Calculated with PBE in VASP, the density of states near the Fermi level and mean nearest-neighbour distance of 18 crystals that contain copper are collected in the table below. The mean atomic mass is not a calculated result but follows from the formula.

```
crystal      structure  DOS within 0.2 eV of the Fermi level (states/eV per atom)  mean nearest-neighbour distance (Å)  mean atomic mass (u)
CuPb2O3           Immm                                                      0.150                                2.181                  87.7
Cu5Pd             C2/m                                                      0.303                                2.562                  70.7
Mg2Cu5          I4/mmm                                                      0.323                                2.604                  52.3
AlCu3Pt            R3m                                                      0.383                                2.594                  82.5
Al2NiCu4           R3m                                                      0.394                                2.542                  52.4
In4Cu           I4/mmm                                                      0.403                                3.047                 104.6
SrCu5           P6/mmm                                                      0.474                                2.619                  67.6
Al6NiCu          P-6m2                                                      0.495                                2.489                  35.5
NiCuHg2         P4/mmm                                                      0.527                                2.759                 130.9
Ni4CuAgSn2        R-3m                                                      0.557                                2.573                  80.5
Cu2AuAsTe4       P-42m                                                      0.571                                2.618                 113.7
ZnCu3O4          Pm-3m                                                      0.573                                2.135                  40.0
In2Ni3Cu2Ag       Pmm2                                                      0.600                                2.617                  80.1
TiCu            P4/nmm                                                      0.625                                2.606                  55.7
ZnCuS2           P-4m2                                                      0.679                                2.297                  48.3
Ta2AlCu         P4/mmm                                                      0.764                                2.786                 113.1
Co2NiCu3        P4/mmm                                                      1.111                                2.481                  61.2
CuRh              R-3m                                                      1.407                                2.639                  83.2
```

The largest mean nearest-neighbour distance in the table belongs to In4Cu, at 3.047 Å, and the smallest to ZnCu3O4, at 2.135 Å. Where the mean nearest-neighbour distance is larger, the mean atomic mass is usually higher too. Compare Mg2Cu5 with CuPb2O3: the mean nearest-neighbour distance is 2.604 Å against 2.181 Å, while the mean atomic mass is 52.3 u against 87.7 u, so Mg2Cu5 has the lower mean atomic mass despite the larger mean nearest-neighbour distance. With almost equal mean nearest-neighbour distances of 2.604 Å and 2.618 Å, the crystals Mg2Cu5 and Cu2AuAsTe4 still differ in mean atomic mass, at 52.3 u and 113.7 u.